Comparing minimum direct gaps across crystals that contain sulfur

The minimum direct gaps shown below were not measured but calculated, with MS2 in GPAW, for 17 crystals that contain sulfur. The structures used here were not relaxed with the same method but had been relaxed beforehand with PBEsol. The mean atomic mass in the table is not a result of the calculations. It follows directly from the chemical formula.

<table>
<tr><th>crystal</th><th>structure</th><th>minimum direct gap (eV)</th><th>mean atomic mass (u)</th></tr>
<tr><td>Zr2HfTiS8</td><td>C222</td><td>0.211</td><td>55.4</td></tr>
<tr><td>AgAuS</td><td>Cmcm</td><td>0.496</td><td>112.3</td></tr>
<tr><td>Li2AuAsS4</td><td>P-42m</td><td>0.843</td><td>51.8</td></tr>
<tr><td>ZrHfS4</td><td>P4/nbm</td><td>1.051</td><td>66.3</td></tr>
<tr><td>Zn5HgS6</td><td>P3m1</td><td>1.333</td><td>60.0</td></tr>
<tr><td>TiPbSO2</td><td>P4mm</td><td>1.563</td><td>63.8</td></tr>
<tr><td>CuInS2</td><td>R-3m</td><td>1.610</td><td>60.6</td></tr>
<tr><td>Al2Cu2SeS3</td><td>C2</td><td>1.855</td><td>44.5</td></tr>
<tr><td>Zn2SeS</td><td>P-4m2</td><td>2.009</td><td>60.4</td></tr>
<tr><td>GaCu2BS4</td><td>I-4</td><td>2.132</td><td>42.0</td></tr>
<tr><td>TaCu3S4</td><td>P-43m</td><td>2.461</td><td>62.5</td></tr>
<tr><td>MgZn2S3</td><td>I-4m2</td><td>2.952</td><td>41.9</td></tr>
<tr><td>GeS2</td><td>I-42d</td><td>3.187</td><td>45.6</td></tr>
<tr><td>Mg2SeS</td><td>P-4m2</td><td>3.475</td><td>39.9</td></tr>
<tr><td>ZrSO</td><td>P2_13</td><td>3.495</td><td>46.4</td></tr>
<tr><td>Na3TaS4</td><td>P-43m</td><td>3.705</td><td>47.3</td></tr>
<tr><td>Li3TaS4</td><td>P-43m</td><td>3.776</td><td>41.3</td></tr>
</table>

- Reading down the column, we find that the minimum direct gap is largest for Li3TaS4, at 3.776 eV, and smallest for Zr2HfTiS8, at 0.211 eV.
- There is a clear inverse trend between the mean atomic mass and the minimum direct gap. On the whole, the crystals with a higher mean atomic mass show a smaller minimum direct gap.
- We should not expect the rule to hold for every pair. For TiPbSO2 and Zr2HfTiS8, the mean atomic mass values are 63.8 u and 55.4 u, so TiPbSO2 has the higher one, but the minimum direct gap values are 1.563 eV and 0.211 eV, and the minimum direct gap of TiPbSO2 is larger.